This table collects calculated values of c-axis phonon-limited resistivity at 300 K, density, Fermi velocity and electron mean free path at 300 K for 11 crystals that contain copper. The calculations used r2SCAN as implemented in the unnamed plane-wave code.

| crystal | c-axis phonon-limited resistivity at 300 K (μΩ cm) | density (g/cm³) | mean Fermi velocity (×10⁵ m/s) | electron mean free path at 300 K (nm) |
|---|---|---|---|---|
| BaNiCu2 (R3m) | 45.28 | 6.54 | 4.948 | 10.4 |
| AlCuRh2 (P4/mmm) | 12.28 | 9.52 | 2.877 | 7.3 |
| CuPt2 (CdI2 type) | 7.62 | 17.69 | 4.899 | 10.9 |
| AlNi2Cu (P4/mmm) | 6.32 | 7.70 | 4.725 | 21.5 |
| SrCuO2 (P4/mmm) | 838.94 | 5.78 | 6.893 | 20.5 |
| Cu3Au (I4/mmm) | 2.37 | 12.34 | 10.810 | 32.3 |
| AlCu3 (P4/mmm) | 3.95 | 7.48 | 10.439 | 18.6 |
| TaAlNiCu (P4mm) | 22.68 | 10.30 | 4.704 | 5.6 |
| TaCu2 (P6/mmm) | 5.08 | 12.62 | 5.471 | 11.2 |
| ZrCu (P4/nmm) | 24.47 | 7.42 | 5.031 | 6.1 |
| TiAlCu2 (P4mm) | 18.76 | 6.18 | 3.940 | 6.1 |

On the whole, the crystals with the higher Fermi velocity are also those with the longer electron mean free path at 300 K. Compare TaCu2 with AlNi2Cu. The Fermi velocity is 5.471 ×10⁵ m/s for TaCu2 and 4.725 ×10⁵ m/s for AlNi2Cu. The electron mean free path at 300 K, however, is 11.2 nm for TaCu2 and 21.5 nm for AlNi2Cu, so it is shorter for TaCu2. A further exception appears when TaAlNiCu is compared with AlCuRh2. Here TaAlNiCu shows the higher Fermi velocity (4.704 ×10⁵ m/s against 2.877 ×10⁵ m/s). Yet its electron mean free path at 300 K of 5.6 nm is shorter than the 7.3 nm found for AlCuRh2. Among these crystals, Cu3Au reaches the highest Fermi velocity. The crystal with the lowest Fermi velocity is AlCuRh2. The Fermi velocity hardly separates AlNi2Cu (4.725 ×10⁵ m/s) from TaAlNiCu (4.704 ×10⁵ m/s). The electron mean free path at 300 K does, with 21.5 nm against 5.6 nm.